# Computed effective electron mass and minimum direct gap, crystals of three elements

For 10 crystals of three elements, the table gives the effective electron mass and minimum direct gap as calculated with revPBE in ABINIT 10.8.3. All structures come from a prior relaxation with PBE. The column for mean atomic mass comes from the formula alone.

| crystal | structure | mean atomic mass (u) | electron mass (mₑ) | minimum direct gap (eV) |
|---|---|---|---|---|
| YAlN2 | P3m1 | 36.0 | 0.31 | 2.59 |
| MgZn2O3 | Cm | 33.8 | 0.23 | 1.49 |
| LiIO4 | I4_1/a | 33.0 | 0.72 | 2.44 |
| BaPt2Te3 | P4_12_12 | 151.7 | 0.91 | 0.79 |
| MgSnN2 | P-4m2 | 42.8 | 0.12 | 0.84 |
| InBN2 | R3m | 38.4 | 0.16 | 0.86 |
| MgZn3O4 | Pmm2 | 35.6 | 0.23 | 1.38 |
| HfSnO4 | P-4m2 | 60.2 | 0.29 | 1.97 |
| HfGeO4 | P-4m2 | 52.5 | 0.26 | 1.13 |
| Si4SnC5 | R3m | 29.1 | 0.39 | 2.69 |

The table places Si4SnC5 at one end of the minimum direct gap range, with 2.69 eV, and BaPt2Te3 at the other, with 0.79 eV. In most cases, a larger minimum direct gap goes together with a lower mean atomic mass. One departure is seen for HfSnO4, whose minimum direct gap of 1.97 eV is larger than the 0.86 eV of InBN2, while its mean atomic mass of 60.2 u is higher than the 38.4 u of InBN2.